**Crystals with the cubic Laves structure: calculated Young's modulus and degree of spin polarisation near the Fermi level**

This table gives Young's modulus and degree of spin polarisation near the Fermi level for 6 crystals with the cubic Laves structure. The values are not measured. They were calculated with PBEsol, using VASP.

| crystal | Young's modulus (GPa) | degree of spin polarisation (%) |
|---|---|---|
| SrCo2 | 44 | 69.3 |
| MnCo2 | 183 | 55.7 |
| NaNi2 | 141 | 20.4 |
| TaFe2 | 280 | 16.8 |
| MgRu2 | 93 | 3.7 |
| ScCo2 | 147 | 25.2 |

Among these crystals, the Young's modulus ranges from 44 GPa for SrCo2 to 280 GPa for TaFe2. Knowing the degree of spin polarisation near the Fermi level of a crystal in this table does not tell us much about its Young's modulus.